For 10 point defects in crystals that contain phosphorus I calculated the change in volume per atom and distance to the site's neighbours with PBEsol, running the calculations in VASP 6.6.1. The table lists the results.

| crystal | crystal structure | defect | change in volume (%) | mean distance to neighbours (Å) |
|---|---|---|---|---|
| B4AsPN2 | P1 | 25% C | 1.168 | 1.537 |
| Al3Ga4P3N4 | Cm | 25% C | 0.726 | 1.970 |
| Ga6PN5 | P3m1 | 6.67% O | 1.190 | 2.062 |
| Al3Ga3PN5 | P3m1 | S-doped, cell of 36 atoms | 3.890 | 2.326 |
| Al4As3P | Amm2 | Ge-doped, cell of 32 atoms | 1.003 | 2.466 |
| AlInP2 | R3m | Hg-doped, cell of 28 atoms | -0.386 | 2.506 |
| Al3Ga3As4P2 | P3m1 | Mg-doped, cell of 36 atoms | 0.830 | 2.528 |
| Nb2AsP | Imm2 | 11.1% Ge | 0.051 | 2.604 |
| AlGaSbP | P3m1 | 11.1% Cd | 0.347 | 2.649 |
| ZrOsP | P-62m | 11.1% Ta | -0.620 | 2.947 |

The distance to the site's neighbours ranges from 1.537 Å for B4AsPN2 with 25% C up to 2.947 Å for ZrOsP with 11.1% Ta. The change in volume per atom and the distance to the site's neighbours tend to run against each other: where the change in volume per atom is larger, the distance to the site's neighbours is mostly smaller. Against this tendency, the distance to the site's neighbours of S-doped Al3Ga3PN5 (2.326 Å) is larger than that of B4AsPN2 with 25% C (1.537 Å), although S-doped Al3Ga3PN5 has a larger change in volume per atom (3.890 % against 1.168 %). Ge-doped Al4As3P and Al3Ga4P3N4 with 25% C also go against the tendency. Ge-doped Al4As3P has the larger change in volume per atom (1.003 % against 0.726 %), yet its distance to the site's neighbours of 2.466 Å is larger than that of Al3Ga4P3N4 with 25% C, which is 1.970 Å. The mean distance to the site's neighbours comes to 1.974 Å over the 4 crystals that contain nitrogen, and to 2.617 Å over all others.